This table holds calculated densities of states near the Fermi level for 17 crystals of two elements. The method was LDA (VWN), and the program was FLEUR MaX-R8.1. Structures come from an earlier relaxation with PBEsol. The mean atomic mass was not computed in these runs. It is set by the composition.

| crystal | DOS within 0.2 eV of the Fermi level (states/eV per atom) | mean atomic mass (u) |
|---|---|---|
| TiH2 (I4/mmm) | 0.39 | 16.6 |
| NiSi2 (fluorite) | 0.29 | 38.3 |
| Al2Rh (antifluorite) | 0.48 | 52.3 |
| V3Ni (Pm-3n) | 1.49 | 52.9 |
| TiCo2 (cubic Laves) | 1.33 | 55.2 |
| FeCo3 (Pmmm) | 1.16 | 58.2 |
| NiCu (R-3m) | 0.84 | 61.1 |
| MoP (WC type) | 0.39 | 63.5 |
| YNi5 (P6/mmm) | 1.28 | 63.7 |
| LaAl2 (cubic Laves) | 0.65 | 64.3 |
| AlAg (P2_13) | 0.25 | 67.4 |
| Ni3Ru (Pmmn) | 1.79 | 69.3 |
| NiMo (P4/mmm) | 1.04 | 77.3 |
| TaSi2 (P6_222) | 0.37 | 79.0 |
| NiRu7 (Im-3m) | 2.09 | 95.8 |
| W4N3 (I4/mmm) | 0.69 | 111.1 |
| W2Mo (I4/mmm) | 0.54 | 154.5 |

No clear trend links the density of states near the Fermi level to the mean atomic mass here. Of all entries, NiRu7 shows the highest density of states near the Fermi level, 2.09 states/eV per atom. At the other end is AlAg, with 0.25 states/eV per atom. The 7 crystals that contain nickel have a mean density of states near the Fermi level of 1.26 states/eV per atom. The rest average 0.62 states/eV per atom.